Calculated values of change in volume per atom and distance to the site's neighbours for 10 point defects in crystals that contain phosphorus follow. Method: PET-OMat-S. Program: UPET.

| crystal | crystal structure | defect | change in volume (%) | mean distance to neighbours (Å) |
|---|---|---|---|---|
| Ga5As2PN2 | Cm | 20% Si | -0.746 | 1.7762 |
| GaP | zinc blende | V-doped, cell of 54 atoms | 0.169 | 2.3846 |
| Al8Sb3As3P2 | P3m1 | 16.7% Ge | 0.175 | 2.5437 |
| In6SbAs4P | R3 | Ge-doped, cell of 24 atoms | 0.180 | 2.6469 |
| Al2GaAs2P | Pm | Se-doped, cell of 24 atoms | 1.516 | 2.5730 |
| Ga2InP3 | P3m1 | Mg-doped, cell of 24 atoms | 1.575 | 2.5124 |
| AlInP2 | P-4m2 | 25% Pb | 1.956 | 2.6788 |
| Al2Ga2AsP3 | Amm2 | 25% Cd | 2.839 | 2.5252 |
| LiZnP | half-Heusler | Pb-doped, cell of 48 atoms | 4.205 | 2.7375 |
| In2AsP | P2_13 | 25% Te | 5.533 | 2.9760 |

Of these crystals, In2AsP with 25% Te has the largest change in volume per atom, at 5.533 %, and Ga5As2PN2 with 20% Si the smallest change in volume per atom, at -0.746 %. Crystals with a larger change in volume per atom mostly have a larger distance to the site's neighbours. Al2Ga2AsP3 with 25% Cd is an exception: its change in volume per atom is larger than that of Ge-doped In6SbAs4P (2.839 % against 0.180 %), yet its distance to the site's neighbours is smaller (2.5252 Å against 2.6469 Å).